Here we have 7 crystals of four elements. Their density of states near the Fermi level and Fermi velocity were computed with LDA, using GPAW. The crystal structures had been relaxed beforehand, using rev-vdW-DF2. The formula alone gives the mean atomic mass, so that column does not depend on the calculations.

```
crystal	mean atomic mass (u)	DOS within 0.2 eV of the Fermi level (states/eV per atom)	mean Fermi velocity (×10⁵ m/s)
InBAsN (P3m1)	54	0.273	9.6
FeCoPBr (Pmm2)	56	0.698	2.2
VPbAsN (P3m1)	87	0.645	4.7
SiSnPbC (Pmm2)	92	0.270	8.8
NiPtTeS (R3m)	103	0.681	4.6
PdPtTeS (R3m)	115	0.560	5.6
HgSnTeS (Amm2)	120	0.283	7.0
```

Looking at the density of states near the Fermi level, FeCoPBr sits at the top with 0.698 states/eV per atom, while SiSnPbC is at the bottom with 0.270 states/eV per atom. On the whole, a crystal with a higher Fermi velocity usually has a lower density of states near the Fermi level. The tendency does not hold for InBAsN and SiSnPbC. The Fermi velocity is 9.6 ×10⁵ m/s for InBAsN and 8.8 ×10⁵ m/s for SiSnPbC, while the density of states near the Fermi level is 0.273 states/eV per atom and 0.270 states/eV per atom respectively, so the density of states near the Fermi level of InBAsN is higher.